Values of maximum gap near the Fermi level and defect formation energy are given for 17 nitrogen vacancies. They were obtained from PBE calculations run in ABINIT.

```
crystal,crystal structure,defect,max. gap near the Fermi level (eV),defect formation energy (eV)
Sn3N4,Fd-3m,"N vacancy, cell of 27 atoms",0.25,1.39
SiGe4SnN8,C2/m,"N vacancy (next to 3 Ge and 1 Sn), cell of 27 atoms",0.45,1.58
ZnIn6GeN8,P3m1,"N vacancy (site 3 of 4), cell of 31 atoms",0.47,0.68
Sc4AlN5,C2/m,"N vacancy (next to 6 Sc), cell of 29 atoms",0.53,3.58
Sc3InN4,Fmmm,"N vacancy (site 1 of 3), cell of 31 atoms",0.60,2.07
InAlN2,P3m1,"N vacancy (site 5 of 6), cell of 35 atoms",0.65,1.49
Hf3N4,I-43d,"N vacancy, cell of 27 atoms",0.72,3.17
Si3Ge3N8,Imm2,"N vacancy (site 3 of 4), cell of 27 atoms",0.75,3.98
Sc3Al4GaN8,R-3m,"N vacancy (next to 3 Al and 3 Sc), cell of 31 atoms",0.77,3.96
SiGe5N8,Pm,"N vacancy (site 1 of 8), cell of 27 atoms",0.78,2.42
AlIn2N3,Cmc2_1,"N vacancy (next to 2 Al), cell of 23 atoms",1.19,2.78
Si3N4,P31c,"N vacancy (site 3 of 4), cell of 27 atoms",1.23,3.25
AlGaInN3,Cm,"N vacancy (next to 1 Al, 2 Ga and 1 In), cell of 35 atoms",1.59,2.78
Al2Ga3InN6,Cm,"N vacancy (next to 1 Al and 3 Ga), cell of 23 atoms",1.68,3.75
Al6GaBN8,P-42m,"N vacancy (next to 3 Al and 1 Ga), cell of 31 atoms",1.74,4.64
GaAl3N4,Pmc2_1,"N vacancy (site 1 of 4), cell of 31 atoms",2.23,5.04
Al2GaN3,Cmc2_1,"N vacancy (next to 4 Al), cell of 23 atoms",2.25,5.60
```

No crystal in the table exceeds the N vacancy in Al2GaN3 in maximum gap near the Fermi level (2.25 eV), and none falls below the N vacancy in Sn3N4 (0.25 eV). The table shows a broad positive relation between maximum gap near the Fermi level and defect formation energy: a larger maximum gap near the Fermi level usually accompanies a higher defect formation energy. A deviation: the N vacancy in SiGe5N8 has maximum gap near the Fermi level 0.78 eV and defect formation energy 2.42 eV, while the N vacancy in Sc4AlN5 has maximum gap near the Fermi level 0.53 eV and defect formation energy 3.58 eV. Although the maximum gap near the Fermi level of the N vacancy in SiGe5N8 is larger, its defect formation energy is lower. Within the table, the 6 crystals that contain gallium show a mean maximum gap near the Fermi level of 1.71 eV, compared with 0.69 eV for those that do not. Defects: neutral. Reference for exchanged atoms: the pure elements.